## Crystals that contain nickel: volume per atom, Young's modulus and density

We report the volume per atom, Young's modulus and density of 16 crystals that contain nickel, calculated at the PBE level with VASP 6.6.1.

```
crystal             volume per atom (Å³)  Young's modulus (GPa)  density (g/cm³)
VNi2Si (Pmm2)                     11.662                    158              7.0
NiRu2 (CdI2 type)                 13.046                    337             11.1
YbNi2SiGe (I4mm)                  15.778                    119              8.2
Fe2Ni9Pt (P-3m1)                  11.505                    237             10.0
Ti2AlNi2P (R3m)                   14.698                    197              5.1
FeCoNi (I4mm)                     11.191                    164              8.6
CeNi2SiGe (I4mm)                  16.137                    140              7.4
MnFeNi (I4mm)                     11.087                    177              8.5
NiIr3 (Cu3Au type)                13.816                    392             19.1
NiRuSi2 (P4/mmm)                  12.019                    190              7.5
TiNiSi2 (P4/mmm)                  12.857                    121              5.3
Ni2RuSi6 (I4/mmm)                 13.969                    126              5.1
NiPdSi2 (Pmn2_1)                  13.712                    171              6.7
NiPt3 (Cu3Au type)                14.557                    223             18.4
NaNiO2 (C2/m)                     10.246                    158              4.6
LaAl3Ni (I4mm)                    19.433                    119              4.8
```

In general, density and Young's modulus rise together in this set. Compared with Ti2AlNi2P, YbNi2SiGe has a higher density (8.2 g/cm³ versus 5.1 g/cm³) and yet a lower Young's modulus (119 GPa versus 197 GPa). Likewise, TiNiSi2 shows a higher density than NaNiO2 (5.3 g/cm³ versus 4.6 g/cm³), while its Young's modulus (121 GPa) is lower than that of NaNiO2 (158 GPa). A mean Young's modulus of 146 GPa is found for the 7 crystals that contain silicon. The remaining crystals average 223 GPa. Whether each of these crystals can be synthesised is not settled by such calculations. Some of them exist only on paper.